Maximum atomic spin moment and band gap calculated for crystals that contain sulfur

In this example, 17 crystals that contain sulfur are compared. Their maximum atomic spin moment and band gap were calculated with HSE06, using VASP 6.6.1. The crystal structures used here had been relaxed beforehand with a different method, r2SCAN. It should be kept in mind that the mean atomic mass follows from the formula and is not a result of the calculations.

```
crystal,structure,mean atomic mass (u),max. spin moment of an atom (μB),band gap (eV)
ScMnS2,P4/mmm,41.00,4.410,0.00
TiZnCu2Se2S2,Ama2,57.80,0.421,0.00
Sc3MnS4,Pm-3m,39.76,4.362,0.00
CoS2,Pa-3,41.02,1.217,0.00
ScMn3S4,Pm-3m,42.25,4.475,0.00
Fe3SO6,R3,29.56,4.050,0.00
ScCr2CuS4,P4/mmm,42.59,2.482,0.58
Cr4Se3S3,R3,54.11,3.108,0.78
Cr2HgS4,spinel,61.83,3.136,0.99
MnS2,Pa-3,39.69,1.106,1.16
MnAlSbS,R3m,58.94,4.531,1.26
RbCr5S8,C2/m,42.99,3.087,1.69
MnCr2S4,spinel,41.02,4.437,1.87
Cr2CdS4,spinel,49.23,3.077,1.97
MnZnS2,P3m1,46.11,4.479,2.35
MnCdS2,Cm,57.87,4.459,2.64
Sr2NiSO6,I4/m,36.20,1.771,2.76
```

The smallest maximum atomic spin moment in this set, 0.421 μB, belongs to TiZnCu2Se2S2, and the largest maximum atomic spin moment, 4.531 μB, belongs to MnAlSbS. From these values, no clear connection between mean atomic mass and maximum atomic spin moment can be drawn. If only the 8 crystals that contain manganese are considered, a mean maximum atomic spin moment of 4.032 μB is obtained, compared with 2.483 μB for the remaining crystals.